## Effective hole mass and volume per atom computed for crystals of space group Cm

Quantum ESPRESSO was used to calculate the effective hole mass and volume per atom of 7 crystals of space group Cm with PBEsol, and the results were entered in the table.

```
crystal,hole mass (mₑ),volume per atom (Å³)
CsGeI2Br,0.1,39.13
ZnPb3Se2S2,0.6,30.43
AlGaIn4P6,0.2,23.52
Mg6SbAs3,0.1,22.23
ScInN2,0.7,14.69
TiSiN2O,1.5,13.00
SiGeN2O,1.8,12.82
```

Of the crystals listed, CsGeI2Br had the largest volume per atom, 39.13 Å³, and SiGeN2O had the smallest volume per atom, 12.82 Å³. The table showed a tendency for crystals of larger effective hole mass to have a smaller volume per atom. Compared with Mg6SbAs3, ZnPb3Se2S2 had a larger effective hole mass, 0.6 mₑ against 0.1 mₑ, but a larger volume per atom, 30.43 Å³ against 22.23 Å³, contrary to the tendency.